## The formation energy, density and volume per atom of crystals of space group Cmme that contain oxygen

The table below lists the formation energy, density and volume per atom of 9 crystals of space group Cmme that contain oxygen, as calculated with r2SCAN in the unnamed code. Unlike the other columns, the mean atomic mass was taken from the formula rather than calculated.

| crystal | formation energy (eV/atom) | mean atomic mass (u) | density (g/cm³) | volume per atom (Å³) |
|---|---|---|---|---|
| Li3InO2 | −1.3177 | 27.94 | 3.31 | 14.012 |
| InCuO | −0.5409 | 64.79 | 6.05 | 17.783 |
| InCu3O2 | −0.4826 | 56.24 | 6.18 | 15.102 |
| CuAgO | −0.3555 | 62.47 | 6.88 | 15.087 |
| InAg3O2 | −0.2438 | 78.40 | 7.04 | 18.506 |
| NaAuO | −0.8295 | 78.65 | 7.07 | 18.476 |
| InAuO | −0.3457 | 109.26 | 8.92 | 20.330 |
| AgAuO | −0.1219 | 106.95 | 10.04 | 17.679 |
| InAu3O2 | −0.1297 | 122.95 | 10.77 | 18.953 |

On the whole, where the mean atomic mass was higher, the volume per atom was larger too. One exception was AgAuO, whose mean atomic mass of 106.95 u was higher than the 78.40 u of InAg3O2, while its volume per atom, 17.679 Å³, was smaller than that of InAg3O2, 18.506 Å³.